## Outward shift of the neighbours, defect formation energy and maximum shift of a host atom for a set of copper vacancies in crystals that contain platinum

The table below lists the outward shift of the neighbours, defect formation energy and maximum shift of a host atom of 7 copper vacancies in crystals that contain platinum, as calculated with SevenNet-0 in SevenNet.

```
crystal,crystal structure,defect,mean outward shift of neighbours (Å),defect formation energy (eV),max. shift of a host atom (Å)
CuPtSn2,P-6m2,"Cu vacancy, cell of 31 atoms",-0.1,0.4,0.145
Al4CuPt,I422,"Cu vacancy, cell of 23 atoms",-0.1,0.5,0.127
Al3CuPt,P-3m1,"Cu vacancy, cell of 29 atoms",0.0,0.6,0.092
Al6CuPt,P4/mmm,"Cu vacancy, cell of 31 atoms",0.0,0.4,0.088
CuPt,R-3m,"Cu vacancy, cell of 31 atoms",0.0,1.1,0.050
CuPt3,Cu3Au type,"Cu vacancy, cell of 31 atoms",0.0,0.9,0.033
Cu3Pt,Cu3Au type,"Cu vacancy, cell of 31 atoms",0.0,1.0,0.020
```

The 3 crystals that contain aluminium have a mean defect formation energy of 0.5 eV, the others one of 0.9 eV. On the whole, crystals with a larger maximum shift of a host atom have a lower defect formation energy. The tendency does not hold in every case. Compare the Cu vacancy in Al4CuPt and the Cu vacancy in Al6CuPt: the former has the larger maximum shift of a host atom (0.127 Å against 0.088 Å), but its defect formation energy is higher (0.5 eV against 0.4 eV).

All defects considered here are neutral. Their energies are given for atoms exchanged with the pure elements.